**Maximum gap near the Fermi level and outward shift of the neighbours, calculated for point defects in crystals that contain aluminium**

This table holds calculated maximum gap near the Fermi level and outward shift of the neighbours for 7 point defects in crystals that contain aluminium. The method was PBEsol, and the program was GPAW.

```
crystal    crystal structure                                                               defect  max. gap near the Fermi level (eV)  mean outward shift of neighbours (Å)
AlInP2                 P-4m2                                   In-on-P antisite, cell of 32 atoms                               0.236                                 0.163
AlInAs2                P-4m2                                         As vacancy, cell of 31 atoms                               0.810                                -0.213
AlIn5P6                   Cm                           In vacancy (site 2 of 5), cell of 23 atoms                               0.853                                -0.194
AlAs                   I-4m2  Al vacancy, −1% biaxial strain in the (001) plane, cell of 31 atoms                               1.027                                -0.253
AlIn2P3                 P3m1                           In vacancy (site 2 of 2), cell of 23 atoms                               1.085                                -0.297
Al2S3                   R-3c                                          S vacancy, cell of 29 atoms                               1.581                                -0.195
Sc2AlInO6                 R3                                         In vacancy, cell of 39 atoms                               3.553                                 0.178
```

The largest outward shift of the neighbours is that of the In vacancy in Sc2AlInO6, at 0.178 Å, and the smallest is that of the In vacancy in AlIn2P3, at -0.297 Å. Across these crystals, outward shift of the neighbours and maximum gap near the Fermi level appear unrelated.